## Crystals of three elements, density of states near the Fermi level and minimum optical phonon frequency

For 8 crystals of three elements, the table gives the density of states near the Fermi level and minimum optical phonon frequency as calculated with LDA in VASP.

```
crystal   structure  DOS within 0.2 eV of the Fermi level (states/eV per atom)  min. optical phonon at Γ (cm⁻¹)
TaAlOs2     Heusler                                                       0.06                           163.62
LiGa2Ir     Heusler                                                       0.38                           155.14
Al2AsN       Pmn2_1                                                       0.08                            91.66
Ni2AgSn     Heusler                                                       0.52                           153.16
Mn3RhN        Pm-3m                                                       1.25                          -120.07
AlCo2Pb2      P-3m1                                                       0.84                            65.08
Ta2Al3Co       R-3m                                                       0.77                           102.70
NiCu2Hg      P4/mmm                                                       0.30                           106.60
```

The density of states near the Fermi level ranges from 0.06 states/eV per atom for TaAlOs2 to 1.25 states/eV per atom for Mn3RhN. Crystals with a higher minimum optical phonon frequency mostly have a lower density of states near the Fermi level. Ni2AgSn and Al2AsN run against this tendency. Ni2AgSn has the higher minimum optical phonon frequency, 153.16 cm⁻¹ against 91.66 cm⁻¹, but its density of states near the Fermi level, 0.52 states/eV per atom, is higher than the 0.08 states/eV per atom of Al2AsN. Negative values in the phonon table are to be read as imaginary frequencies. They indicate that this form of the structure is not stable.